Calculated electron affinity and surface energy of films with (010) faces

Each row of the table is one of 14 films with (010) faces. The electron affinity and surface energy are given for each. The calculations used LDA and were run in GPAW 26.7.0.

```
crystal          crystal structure    film  electron affinity (eV)  surface energy (J/m²)
Si2N2O(010)                 Cmc2_1   5.5 Å                   3.955                  2.325
Ta2O5(010)                    Cmmm  19.3 Å                   5.037                  0.933
V2Mn2O7(010)                  C2/m   8.5 Å                   4.925                  0.911
GaIn2AsP2(010)                Imm2  18.3 Å                   4.290                  0.858
Al3GaSbAs3(010)                 Cm   6.1 Å                   5.210                  0.852
GaAlAs2(010)                    Cm  11.9 Å                   4.131                  0.769
Al2In2As3P(010)                 Cm  10.2 Å                   4.542                  0.740
Zn3SeS2(010)                    Cc   5.7 Å                   3.959                  0.626
Ga2S3(010)                      Cc   6.3 Å                   4.670                  0.585
ZnCdSb3I(010)                   Cc   5.0 Å                   3.699                  0.416
Ge5Te4S(010)                    Cm   4.1 Å                   4.249                  0.369
GeSe2(010)                    Fdd2  21.3 Å                   4.593                  0.359
Ge2Sb2Se5(010)                  Cm   8.4 Å                   4.736                  0.328
GeSnS2(010)                     Cm   3.9 Å                   3.995                  0.285
```

- Which crystal has the highest surface energy? It is Si2N2O(010), at 2.325 J/m². The lowest belongs to GeSnS2(010), at 0.285 J/m².
- Now compare electron affinity and surface energy. In this table there is no clear relation between them.
- Look at the 3 crystals that contain oxygen. On average their surface energy is 1.390 J/m². For all the others it is 0.562 J/m².